Band gaps of crystals of space group P3m1, calculated values

I computed the band gaps for 9 crystals of space group P3m1 with GLLB-SC, using GPAW, and collect the results in the following table. The geometries come from a prior relaxation with PBE. Unlike the other columns, the mean atomic mass comes from the formula and not from any calculation.

```
crystal      band gap (eV)  mean atomic mass (u)
In2Ag4BrCl5          3.351                  76.5
Y3Al2BN6             3.229                  34.6
ZnBeSe2              3.396                  58.1
Mg2Zn3Hg3S8          1.250                  68.9
Y2Al3BN6             3.348                  29.5
MgCdSe2              2.577                  73.7
AlGa2Sb3             0.334                  88.6
Sc3Al2BN6            4.639                  23.6
Al2Ga3BN6            4.189                  29.8
```

Crystals with a higher mean atomic mass mostly have a smaller band gap. I note an exception in In2Ag4BrCl5 and Y3Al2BN6: In2Ag4BrCl5 has the higher mean atomic mass (76.5 u, against 34.6 u for Y3Al2BN6), while its band gap of 3.351 eV is larger than the 3.229 eV of Y3Al2BN6. The band gap is largest for Sc3Al2BN6, with 4.639 eV, and smallest for AlGa2Sb3, with 0.334 eV.